This file holds electron affinity, minimum direct gap and ionisation energy for 11 films with (010) faces. The values come from optB86b-vdW calculations run in VASP. The crystal structures were relaxed with PBEsol before these calculations.

```
crystal       crystal structure    film  electron affinity (eV)  minimum direct gap (eV)  ionisation energy (eV)
CsHClF(010)                Ima2  10.3 Å                    1.90                     4.83                     6.7
BaCSNCl(010)             P2_1/m   4.6 Å                    2.43                     4.13                     6.6
CsPbBr3(010)               Pnma   9.1 Å                    2.83                     3.19                     6.0
Mg2SeS(010)                Pmmn  21.3 Å                    3.14                     2.23                     5.1
MgZnO2(010)              Pmc2_1   5.6 Å                    3.53                     2.04                     5.6
Ga3InN4(010)                 Cm   6.5 Å                    4.61                     1.26                     5.8
Ga2Se3(010)                  Cc  17.5 Å                    4.23                     1.24                     5.5
Mg2SnS3(010)               Immm  13.7 Å                    3.40                     1.14                     4.5
Ge2SiN4(010)             P2_1/m   7.6 Å                    5.16                     0.93                     6.1
Ge2TeS(010)                  Cm  11.9 Å                    4.21                     0.83                     4.9
GeSnTe2(010)                 Cm   8.6 Å                    4.15                     0.59                     4.6
```

The minimum direct gap is largest for CsHClF(010) and smallest for GeSnTe2(010). The values are 4.83 eV and 0.59 eV. Sorting by electron affinity roughly reverses the order by minimum direct gap. Crystals with a larger electron affinity mostly have a smaller minimum direct gap. Ga3InN4(010) is an exception. Its electron affinity is larger than that of GeSnTe2(010) (4.61 eV against 4.15 eV). Yet its minimum direct gap is larger: 1.26 eV against 0.59 eV.